The following table gives calculated mean nearest-neighbour distance, effective hole mass and minimum direct gap for 12 crystals of space group R3m. The calculations used PBE+D3(BJ) and were carried out in VASP.

| crystal | mean nearest-neighbour distance (Å) | hole mass (mₑ) | minimum direct gap (eV) |
|---|---|---|---|
| Bi2Te2Se | 3.0232 | 0.10 | 0.4 |
| Ga4TeSeS2 | 2.4436 | 0.26 | 0.4 |
| ScBi2SbSe6 | 2.8075 | 0.28 | 0.4 |
| SnPbAsP | 2.5929 | 0.41 | 0.7 |
| BeGeS3 | 2.2405 | 0.55 | 1.1 |
| CaMgPBr | 2.7269 | 0.57 | 2.1 |
| Ga2PBr | 2.5006 | 0.57 | 1.5 |
| CaMgPCl | 2.6809 | 0.57 | 2.0 |
| CaMgPI | 2.7947 | 0.59 | 2.4 |
| YAgI2F2 | 2.5050 | 0.68 | 0.9 |
| LiInH2F2 | 1.9053 | 0.85 | 2.8 |
| LiNO3 | 1.4121 | 2.09 | 2.5 |

The effective hole mass spans a range from 0.10 mₑ for Bi2Te2Se up to 2.09 mₑ for LiNO3. In most rows, a larger effective hole mass is paired with a larger minimum direct gap. Treat this as a tendency, not a rule. A counterexample: YAgI2F2 (effective hole mass 0.68 mₑ, minimum direct gap 0.9 eV) and CaMgPBr (effective hole mass 0.57 mₑ, minimum direct gap 2.1 eV). The effective hole mass of YAgI2F2 is larger, yet its minimum direct gap is smaller. The 3 crystals that contain selenium have a mean effective hole mass of 0.21 mₑ. The others average 0.76 mₑ.